Here we turn to 12 crystals of three elements. Their band gap and volume per atom, as calculated with r2SCAN+rVV10 in the unnamed code, are listed in the table that follows. We should add that the mean atomic mass does not come from the calculations, since it is fixed by the chemical formula alone.

```
crystal           mean atomic mass (u)  band gap (eV)  volume per atom (Å³)
TiGeO4 (Cmmm)                     30.7          1.710                   9.8
AlGaO3 (Cm)                       28.9          3.986                   9.9
NiCu3O4 (Fmmm)                    39.2          0.000                  10.4
InB2N3 (Fmm2)                     29.7          2.491                  10.8
VNi4Mo (Pmmm)                     63.6          0.000                  11.5
MgZnO2 (P-4m2)                    30.4          2.481                  11.7
ZrTaC2 (R-3m)                     74.0          0.000                  11.9
Sc3AlN4 (P-43m)                   27.2          2.915                  13.3
Sn2Sb2O5 (P-3m1)                  62.3          0.000                  15.7
ZrNbF6 (Fm-3m)                    37.3          0.000                  17.8
GaInAs2 (P-4m2)                   83.6          0.351                  25.2
Pb3TeS2 (Cmcm)                   135.6          0.433                  29.0
```

We can see a general tendency here: where the band gap is larger, the mean atomic mass is mostly lower. Pb3TeS2 is one case that doesn't fit. Its band gap of 0.433 eV is larger than the 0.000 eV of NiCu3O4. Its mean atomic mass of 135.6 u is higher than the 39.2 u of NiCu3O4.